## Films with (11-20) faces: calculated band gap, ionisation energy and electron affinity

Listed here are 9 films with (11-20) faces together with their band gap, ionisation energy and electron affinity, as calculated in GPAW at the HSE06@PBE level. Before these calculations, the structures had been relaxed using PBEsol.

| crystal | crystal structure | film | band gap (eV) | ionisation energy (eV) | electron affinity (eV) |
|---|---|---|---|---|---|
| GeSe(11-20) | R3m | 9.8 Å | 0.861 | 4.88 | 4.0 |
| Ga2AsP(11-20) | R3m | 5.9 Å | 0.853 | 5.54 | 4.7 |
| Cd2PCl(11-20) | – | 9 Å, P at the surface | 1.670 | 5.80 | 4.1 |
| Al2CS(11-20) | P3m1 | 3.4 Å | 2.732 | 5.84 | 3.1 |
| Al2AsP(11-20) | R3m | 5.9 Å | 0.964 | 5.87 | 4.9 |
| InTlS2(11-20) | R-3m | 7.7 Å | 1.671 | 5.99 | 4.3 |
| Mg2ZnS3(11-20) | P-3m1 | 3.6 Å | 3.001 | 6.22 | 3.2 |
| Zn2TeS(11-20) | P3m1 | 4.0 Å | 3.883 | 6.51 | 2.6 |
| Cd2SeS(11-20) | P3m1 | 4.2 Å | 3.123 | 6.62 | 3.5 |

Of the crystals listed, Zn2TeS(11-20) has the largest band gap (3.883 eV) and Ga2AsP(11-20) the smallest (0.853 eV). There is a broad tendency for the ionisation energy and the band gap to rise together, with some exceptions. Compare Ga2AsP(11-20) and GeSe(11-20): the ionisation energy is higher for Ga2AsP(11-20) (5.54 eV as opposed to 4.88 eV), yet the band gap of Ga2AsP(11-20) is smaller, at 0.853 eV against 0.861 eV. Crystals that contain sulfur, of which there are 5, have a mean band gap of 2.882 eV. The rest average 1.087 eV. A similar ionisation energy does not guarantee a similar band gap: Al2CS(11-20) and Al2AsP(11-20) have an ionisation energy of 5.84 eV and 5.87 eV, but a band gap of 2.732 eV and 0.964 eV.